### Results for crystals that contain calcium: effective electron mass and minimum direct gap

This table holds calculated effective electron mass and minimum direct gap for 9 crystals that contain calcium. The calculations were done in VASP at the PBEsol level. All structures come from a preceding relaxation carried out with PBE.

```
crystal            structure  electron mass (mₑ)  minimum direct gap (eV)
SrCaTiSnO6               I-4                0.68                    2.851
CaMgPt3O8                R3m                1.15                    1.319
Ca4ZnO5               I4/mmm                0.45                    2.598
CaTiO3      cubic perovskite                0.54                    2.279
SrCaTi2O6               Pmm2                0.64                    2.320
Ca2TaBiO6               I4/m                0.65                    2.456
CaHfO2F2                 R3m                1.64                    4.465
CaHfO3      cubic perovskite                0.50                    3.938
Ca2ClF3                  R3m                0.54                    5.740
```

The minimum direct gap does not follow the effective electron mass in any clear way here. The effective electron mass ranges from 0.45 mₑ for Ca4ZnO5 to 1.64 mₑ for CaHfO2F2.